The table lists the maximum shift of a host atom and defect formation energy of 10 nitrogen interstitials in crystals that contain nitrogen, calculated with PBE in VASP.

```
crystal    crystal structure                                                                       defect  max. shift of a host atom (Å)  defect formation energy (eV)
TaMoN                 P4/nmm                                             N interstitial, cell of 25 atoms                           0.33                           0.9
ScN                rock salt                                             N interstitial, cell of 33 atoms                           0.60                           7.9
Si3Ge3N8                Imm2                                             N interstitial, cell of 29 atoms                           0.48                           4.6
WMoN2               P6_3/mmc                                             N interstitial, cell of 33 atoms                           0.67                           5.1
Si2GeN4                 Imma                                             N interstitial, cell of 29 atoms                           0.50                           5.1
ZnSiN2                   R3m                                             N interstitial, cell of 29 atoms                           0.76                           2.6
YScGaN3                 P3m1     N interstitial, −3% biaxial strain in the (0001) plane, cell of 25 atoms                           0.59                           3.6
YSc5N6                  C2/m                                             N interstitial, cell of 25 atoms                           0.61                           2.9
AlGa5P2N4               P3m1                                             N interstitial, cell of 37 atoms                           0.55                           1.8
Al2PN                    R3m  N interstitial, +0.75% biaxial strain in the (0001) plane, cell of 29 atoms                           1.24                           0.5
```

Across the table, knowing the defect formation energy of a crystal says little about its maximum shift of a host atom. The highest defect formation energy in the table belongs to the N interstitial in ScN (7.9 eV), the lowest to the N interstitial in Al2PN (0.5 eV).